The table below lists the ionisation energy, electron affinity and minimum direct gap of 20 films with (100) faces, all calculated with PBEsol in GPAW 26.7.0.

| crystal | crystal structure | film | ionisation energy (eV) | electron affinity (eV) | minimum direct gap (eV) |
|---|---|---|---|---|---|
| HfO2(100) | – | 12 Å, O at the surface | 7.70 | 3.7 | 4.0 |
| TiO2(100) | C2/m | 11.7 Å | 7.56 | 4.9 | 2.8 |
| ZrO2(100) | – | 8 Å, O at the surface | 7.35 | 3.8 | 3.6 |
| ZrTiO4(100) | C2/m | 12.2 Å | 7.19 | 3.8 | 3.5 |
| ScNbO4(100) | Pmn2_1 | 10.2 Å | 6.92 | 4.4 | 2.5 |
| SiGeN2O(100) | P2_1 | 19.2 Å | 6.85 | 3.9 | 3.1 |
| Nb2SeCO2(100) | P2_1 | 16.3 Å | 6.56 | 5.9 | 0.7 |
| AgIO4(100) | I-42m | 7.8 Å | 6.56 | 6.2 | 0.4 |
| Zn3SeS2(100) | Imm2 | 5.8 Å | 5.88 | 3.7 | 2.3 |
| AlInTl2Se4(100) | I-42m | 8.0 Å | 5.79 | 4.8 | 1.1 |
| Li3PS4(100) | I-42m | 8.3 Å | 5.75 | 3.7 | 2.0 |
| NbBiTe4(100) | Pmn2_1 | 3.8 Å | 5.51 | 4.0 | 1.5 |
| Ge(100) | P4_32_12 | 8.9 Å, H-capped | 4.93 | 4.0 | 1.0 |
| Si2GeC(100) | Pmn2_1 | 6.7 Å | 4.89 | 4.6 | 0.8 |
| Cd2Pb3Te5(100) | C2/m | 19.2 Å | 4.88 | 4.5 | 0.7 |
| AlGa2SbAs2(100) | Imm2 | 8.3 Å | 4.81 | 4.1 | 0.7 |
| GeSn(100) | Pmma | 10.8 Å, H-capped | 4.36 | 4.0 | 0.5 |
| SrZnAsF(100) | – | 8 Å, As at the surface | 3.66 | 2.6 | 1.1 |
| BaZnAsF(100) | P4/nmm | 6.3 Å | 3.50 | 2.9 | 0.9 |
| CsCuO(100) | Cmcm | 5.9 Å | 1.98 | 1.2 | 0.8 |

HfO2(100) has the largest minimum direct gap here, 4.0 eV, while AgIO4(100) has the smallest minimum direct gap, 0.4 eV. As a rule of thumb for this table, the minimum direct gap is larger in crystals whose ionisation energy is higher.

AgIO4(100) and SrZnAsF(100) go against this. Although AgIO4(100) has the higher ionisation energy of the two, 6.56 eV against 3.66 eV, its minimum direct gap is smaller, 0.4 eV against 1.1 eV. Among the crystals that contain oxygen, 9 in all, the mean minimum direct gap is 2.4 eV, while the remaining crystals average 1.1 eV.